Stillinger-Weber calculations in LAMMPS 22 Jul 2025 supply the maximum shift of a host atom and outward shift of the neighbours for the 13 point defects in crystals that contain mercury of this table.

| crystal | crystal structure | defect | max. shift of a host atom (Å) | mean outward shift of neighbours (Å) |
|---|---|---|---|---|
| CdHg3Te4 | P-43m | Cd vacancy, cell of 31 atoms | 0.59 | -0.59 |
| Zn3CdHg3Te7 | R3m | Hg vacancy (site 3 of 3), cell of 41 atoms | 0.58 | -0.56 |
| Cd2Hg2Te3Se | R3m | Cd vacancy (next to 4 Te), cell of 31 atoms | 0.58 | -0.55 |
| ZnHg2Te3 | Cm | Zn vacancy (site 2 of 2), cell of 23 atoms | 0.49 | -0.43 |
| ZnHgS2 | R3m | Hg vacancy, cell of 27 atoms | 0.47 | -0.28 |
| CdHg5Te6 | P31m | Cd-on-Te antisite (site 2 of 3), cell of 36 atoms | 0.07 | -0.07 |
| ZnHgSeS | P3m1 | S-on-Se antisite (next to 4 Zn), cell of 32 atoms | 0.08 | -0.07 |
| Cd2Hg2TeSe3 | Pm | Hg vacancy (next to 3 Se and 1 Te), cell of 31 atoms | 0.13 | -0.02 |
| Cd4HgS5 | R3m | S vacancy (site 1 of 5), cell of 29 atoms | 0.00 | 0.00 |
| Cd2HgTe2Se | P3m1 | Cd-on-Hg antisite, cell of 24 atoms | 0.01 | 0.00 |
| HgCdTe2 | R3m | Cd-on-Hg antisite, cell of 28 atoms | 0.01 | 0.01 |
| Cd3HgSeS3 | P3m1 | Cd vacancy (next to 4 S), cell of 31 atoms | 0.02 | 0.02 |
| Hg2SeS | P-4m2 | Hg-on-S antisite, cell of 32 atoms | 0.42 | 0.42 |

- The outward shift of the neighbours ranges from -0.59 Å for the Cd vacancy in CdHg3Te4 to 0.42 Å for the Hg-on-S antisite in Hg2SeS.
- As a rule, the outward shift of the neighbours is smaller where the maximum shift of a host atom is larger, with some exceptions.
- One exception is the Hg-on-S antisite in Hg2SeS. It has a larger maximum shift of a host atom than the S vacancy in Cd4HgS5, 0.42 Å against 0.00 Å, but a larger outward shift of the neighbours, 0.42 Å against 0.00 Å.
- For the 5 crystals that contain sulfur, the mean outward shift of the neighbours comes to 0.02 Å. For the others it comes to -0.28 Å.